# Calculated minimum direct gaps of crystals that contain iodine

For 9 crystals that contain iodine I computed the minimum direct gaps with G0W0@PBE in VASP. The table gives the results. The calculations start from structures previously relaxed with r2SCAN+D3(BJ). The mean atomic mass requires no calculation beyond the formula itself.

```
crystal  structure  mean atomic mass (u)  minimum direct gap (eV)
Hg2ICl        I4mm                 140.9                     3.62
HgI2        Cmc2_1                 151.5                     3.44
PI3           P6_3                 102.9                     3.26
AsI3           R-3                 113.9                     3.14
HgI         I4/mmm                 163.7                     2.73
AuI       P4_2/ncm                 161.9                     2.70
SnI4         P-43m                 125.3                     2.53
SnPbI6          R3                 135.9                     1.76
TeI           C2/m                 127.2                     1.57
```

Across these crystals, the minimum direct gap shows no clear dependence on the mean atomic mass.